# Fermi velocities of crystals of two elements: calculated values

For 15 crystals of two elements, the Fermi velocities were calculated with WC, using FLEUR, and are listed below. Before these calculations, all structures had been relaxed with PBE. The mean atomic mass requires no calculation. It is fixed by the formula.

```
crystal	structure	mean atomic mass (u)	mean Fermi velocity (×10⁵ m/s)
TiPt	Pmma	121.5	3.384
MnAl	P4/mmm	41.0	4.618
Al3Cu	P4/mmm	36.1	11.084
NiPt3	Cu3Au type	161.0	2.853
TiN	rock salt	30.9	7.071
TiAs	rock salt	61.4	4.255
CrP	NiAs type	41.5	3.486
FeS	NiAs type	44.0	2.498
HfV	CsCl type	114.7	3.015
CoGe2	CdI2 type	68.1	3.564
NiMo	P4/mmm	77.3	3.695
VP	NiAs type	41.0	2.347
VC	WC type	31.5	2.539
Ga2Pt	antifluorite	111.5	9.601
MnPt3	Cu3Au type	160.0	4.027
```

Within this table, knowing the mean atomic mass of a crystal does not indicate its Fermi velocity.